**Crystals of the Cu3Au type compared by lattice parameter a and density of states near the Fermi level**

Calculated values of lattice parameter a and density of states near the Fermi level for 8 crystals of the Cu3Au type are collected in the table. The calculations used vdW-DF-cx in VASP. The mean atomic mass needs no calculation of the crystal, since the formula fixes it.

| crystal | a (Å) | DOS within 0.2 eV of the Fermi level (states/eV per atom) | mean atomic mass (u) |
|---|---|---|---|
| ZrHg3 | 4.380 | 0.86 | 173.2 |
| Pt3Rh | 3.894 | 1.79 | 172.0 |
| ZrIr3 | 3.945 | 0.68 | 167.0 |
| LaIn3 | 4.717 | 0.52 | 120.8 |
| Ti3Au | 4.023 | 1.60 | 85.1 |
| Ti3Sn | 4.116 | 1.47 | 65.6 |
| Ti3Cu | 3.926 | 1.67 | 51.8 |
| ZrAl3 | 4.084 | 0.45 | 43.0 |

The lattice parameter a and the density of states near the Fermi level tend to move in opposite directions: a crystal whose lattice parameter a is larger usually has a lower density of states near the Fermi level. ZrHg3 runs against this: its lattice parameter a is larger than that of ZrAl3 (4.380 Å against 4.084 Å), yet its density of states near the Fermi level, 0.86 states/eV per atom, is higher than the 0.45 states/eV per atom of ZrAl3. The same kind of exception occurs for Ti3Sn against ZrIr3. With 4.116 Å, Ti3Sn has the larger lattice parameter a of the two (3.945 Å for ZrIr3), while its density of states near the Fermi level of 1.47 states/eV per atom is higher than the 0.68 states/eV per atom of ZrIr3. Of the crystals in the table, LaIn3 has the largest lattice parameter a, 4.717 Å, and Pt3Rh the smallest lattice parameter a, 3.894 Å. With a lattice parameter a of 3.945 Å and 3.926 Å, ZrIr3 and Ti3Cu are close, but their density of states near the Fermi level differs clearly, 0.68 states/eV per atom against 1.67 states/eV per atom.